### Data brief: formation energy and mean nearest-neighbour distance of crystals that contain gallium

The table lists the formation energy and mean nearest-neighbour distance of 11 crystals that contain gallium, calculated with PBE+D4 in CP2K. The mean atomic mass is not a calculated result but follows from the formula.

<table>
<tr><th>crystal</th><th>structure</th><th>formation energy (eV/atom)</th><th>mean nearest-neighbour distance (Å)</th><th>mean atomic mass (u)</th></tr>
<tr><td>Al3Ga4P3N4</td><td>Cm</td><td>-0.6319</td><td>2.017</td><td>36.34</td></tr>
<tr><td>Al3Ga4As3N4</td><td>Cm</td><td>-0.5019</td><td>2.041</td><td>45.76</td></tr>
<tr><td>Al3Ga4Sb3N4</td><td>Cm</td><td>-0.3330</td><td>2.100</td><td>55.80</td></tr>
<tr><td>Ga3AsP2</td><td>I-4m2</td><td>-0.3815</td><td>2.380</td><td>57.67</td></tr>
<tr><td>Ga2SeS</td><td>P-6m2</td><td>-0.6663</td><td>2.404</td><td>62.62</td></tr>
<tr><td>AlGaSbP</td><td>R3m</td><td>-0.2243</td><td>2.441</td><td>62.36</td></tr>
<tr><td>Ga7SbAs7P</td><td>Cm</td><td>-0.1878</td><td>2.455</td><td>72.83</td></tr>
<tr><td>Ga6Sb3AsP2</td><td>Pmm2</td><td>-0.1875</td><td>2.501</td><td>76.71</td></tr>
<tr><td>AlGa2Sb2P</td><td>I-4m2</td><td>-0.1407</td><td>2.535</td><td>73.49</td></tr>
<tr><td>GaInSbAs</td><td>Pm</td><td>-0.1255</td><td>2.584</td><td>95.31</td></tr>
<tr><td>GaInSbAs</td><td>Pmm2</td><td>-0.1197</td><td>2.596</td><td>95.31</td></tr>
</table>

The formation energy of GaInSbAs (Pmm2) is the highest in the table, at -0.1197 eV/atom, and that of Ga2SeS the lowest, at -0.6663 eV/atom. On the whole, the formation energy rises with the mean nearest-neighbour distance. Ga2SeS and Al3Ga4As3N4 run against this: Ga2SeS has the larger mean nearest-neighbour distance (2.404 Å against 2.041 Å), yet its formation energy is lower, -0.6663 eV/atom against -0.5019 eV/atom. Of the entries, 7 contain antimony. Their mean formation energy is -0.1884 eV/atom, compared with -0.5454 eV/atom for the others. With one element replaced by the next one down its group each time, the formation energy rises throughout: Al3Ga4P3N4 -0.6319 eV/atom, Al3Ga4As3N4 -0.5019 eV/atom, Al3Ga4Sb3N4 -0.3330 eV/atom.